Below are volume per atom, net spin moment per atom and degree of spin polarisation near the Fermi level for 15 crystals that contain cobalt. All values come from PBEsol calculations run in VASP.

| crystal | structure | volume per atom (Å³) | net moment per atom (μB) | degree of spin polarisation (%) |
|---|---|---|---|---|
| FeCo4Ni | P3m1 | 10.5 | 1.6 | 54.28 |
| FeCoNi2 | Heusler | 10.8 | 1.4 | 81.86 |
| Co5Ni4Pd | P3m1 | 10.9 | 1.1 | 68.28 |
| ZnCo | WC type | 11.6 | 0.6 | 60.82 |
| Co3Pd2RuSi3 | Amm2 | 12.1 | 0.2 | 30.20 |
| ErCoAuB2 | I-4m2 | 12.2 | 0.5 | 62.71 |
| FeCoNi3Pd3 | P-4m2 | 12.2 | 1.0 | 74.37 |
| FeCoPd | P3m1 | 12.3 | 1.6 | 71.30 |
| CoNiPdPt | P2/m | 12.9 | 0.8 | 70.79 |
| CoPd2Pt | P2/m | 13.8 | 0.7 | 56.93 |
| TaAl2Co | I4/mmm | 14.3 | 0.1 | 17.72 |
| TaCoW2 | F-43m | 14.9 | 0.4 | 4.34 |
| FeCo2Se4 | C2/m | 15.3 | 0.2 | 15.07 |
| CoNiSn2 | Pmm2 | 16.0 | 0.1 | 45.94 |
| Cs2NaCoF6 | Fm-3m | 16.1 | 0.4 | 100.00 |

Similar volume per atom does not mean similar net spin moment per atom: Co3Pd2RuSi3 and FeCoPd have volumes per atom of 12.1 Å³ and 12.3 Å³, yet net spin moments per atom of 0.2 μB and 1.6 μB. Crystals with larger volumes per atom mostly have smaller net spin moments per atom. Compare CoPd2Pt and Co3Pd2RuSi3. With 13.8 Å³, the volume per atom of CoPd2Pt is larger than the 12.1 Å³ of Co3Pd2RuSi3, yet its net spin moment per atom, 0.7 μB, is larger than 0.2 μB. Averaged over the 5 crystals that contain iron, the net spin moment per atom is 1.2 μB. For the remaining crystals it is 0.5 μB.